Below are 9 crystals of space group R3m that contain sulfur. The columns give their lattice parameter a, effective electron mass and effective hole mass. These values come from PW91 calculations in SIESTA.

| crystal | a (Å) | electron mass (mₑ) | hole mass (mₑ) |
|---|---|---|---|
| Be4CdS5 | 3.557 | 0.61 | 0.73 |
| Zn4CdS5 | 3.898 | 0.16 | 0.54 |
| MgZn4S5 | 3.905 | 0.19 | 0.48 |
| Zn4HgS5 | 3.927 | 0.14 | 0.48 |
| Mg3Hg2SeS4 | 4.176 | 0.11 | 0.25 |
| MgCd4SeS4 | 4.208 | 0.13 | 0.40 |
| Cd4HgS5 | 4.210 | 0.09 | 0.25 |
| Mg3Cd2TeS4 | 4.218 | 0.17 | 0.32 |
| Cd7SeS6 | 4.233 | 0.11 | 0.39 |

The largest lattice parameter a belongs to Cd7SeS6, with 4.233 Å. The smallest belongs to Be4CdS5, with 3.557 Å. Crystals with a larger lattice parameter a mostly have a smaller effective hole mass. This is a tendency, not a strict rule. An exception: Cd7SeS6 has a lattice parameter a of 4.233 Å, above the 4.176 Å of Mg3Hg2SeS4. Its effective hole mass, 0.39 mₑ, is larger than the 0.25 mₑ of Mg3Hg2SeS4.